We calculated the minimum optical phonon frequency, volume per atom and maximum zone-centre phonon frequency without LO shift of 18 crystals of three elements with SevenNet-l3i5, using SevenNet, and collect the results here. The column with the mean atomic mass needs no calculation, since it follows from the formula.

```
crystal    structure  mean atomic mass (u)  min. optical phonon at Γ (cm⁻¹)  volume per atom (Å³)  max. phonon at Γ, no LO shift (cm⁻¹)
ScGaN2         P-4m2                  35.7                              183                 13.25                                614.26
MoSnO5          Amm2                  42.1                             -241                 14.52                                829.65
HfGeO4          R-3m                  52.5                             -161                 10.20                                565.18
SrSnF4          R-3m                  47.1                              -64                 16.81                                281.25
AlCo2Mo       P4/mmm                  60.2                              -69                 12.45                                311.62
Ge2SnO6           C2                  40.0                              100                 15.56                                838.81
NiIrGe        P4/nmm                 107.8                               51                 13.48                                315.93
In3AsP2         P3m1                  80.2                               49                 27.45                                326.75
TaNbC2        P4/mmm                  74.5                              122                 11.33                                528.23
Ta3Al4Ni2       C222                  85.4                              -64                 15.52                                326.79
Cd3TeC          Pmmm                  95.4                              -35                 23.96                                573.72
CoIrRu2       I4/mmm                 113.3                              110                 13.44                                198.50
TiNbGa2         Pmmm                  70.1                               60                 16.11                                263.53
TiVGe4          F222                  64.9                               72                 15.52                                329.23
TiMoN           P3m1                  52.6                              167                 12.05                                541.71
Ta2Al3Rh    P6_3/mmc                  91.0                               64                 15.57                                576.24
MgZn2Se3       I-4m2                  65.3                               58                 24.76                                294.53
PdIrGe         P-62m                 123.8                               59                 15.43                                267.78
```

Across the table, the volume per atom does not follow the minimum optical phonon frequency in any obvious way. The volume per atom spans from 10.20 Å³ for HfGeO4 to 27.45 Å³ for In3AsP2. Negative values in the frequency table below are how imaginary phonon frequencies are listed. Where one appears, the structure is not stable as given.